What follows is a table of 10 crystals of space group P6_3/mmc with their mean nearest-neighbour distance and density of states near the Fermi level, each value calculated with rVV10 in the unnamed code.

| crystal | mean nearest-neighbour distance (Å) | DOS within 0.2 eV of the Fermi level (states/eV per atom) |
|---|---|---|
| NbSe2 | 2.639 | 1.012 |
| NbS2 | 2.505 | 0.961 |
| Mn3Sn | 2.542 | 0.881 |
| ReTe2 | 2.736 | 0.862 |
| PtS2 | 2.487 | 0.690 |
| NiSe2 | 2.448 | 0.625 |
| PdSe2 | 2.603 | 0.606 |
| VS2 | 2.380 | 0.413 |
| SnS2 | 2.677 | 0.294 |
| VSe2 | 2.526 | 0.291 |

As far as this table goes, the density of states near the Fermi level shows no clear dependence on the mean nearest-neighbour distance. No crystal in the table has a density of states near the Fermi level above that of NbSe2, which is 1.012 states/eV per atom, or below that of VSe2, which is 0.291 states/eV per atom.